**Calculated density and lattice parameter a of crystals of space group P3m1 that contain arsenic**

Using VASP at the PW91 level, we obtained the density and lattice parameter a of 8 crystals of space group P3m1 that contain arsenic, as listed below. From the formula alone, the mean atomic mass is fixed, so it is not a computed result.

```
crystal      density (g/cm³)  a (Å)  mean atomic mass (u)
CaAl2GaAs               3.56   4.21                 47.74
AlGa2As2P               4.23   4.01                 57.87
Ga2InAsN2               5.85   3.60                 59.53
Ga2InAsP2               4.58   4.06                 65.19
AlGaSbAs                4.51   4.23                 73.35
GaInAs2                 5.21   4.21                 83.60
Cd2AsCl                 4.52   4.50                 83.80
Ga3InSb2As2             5.24   4.29                 89.67
```

With few exceptions, the mean atomic mass is higher where the lattice parameter a is larger. One departure from this trend involves CaAl2GaAs and Ga2InAsN2: although the lattice parameter a of CaAl2GaAs is larger (4.21 Å versus 3.60 Å), its mean atomic mass, 47.74 u, is lower than that of Ga2InAsN2, 59.53 u.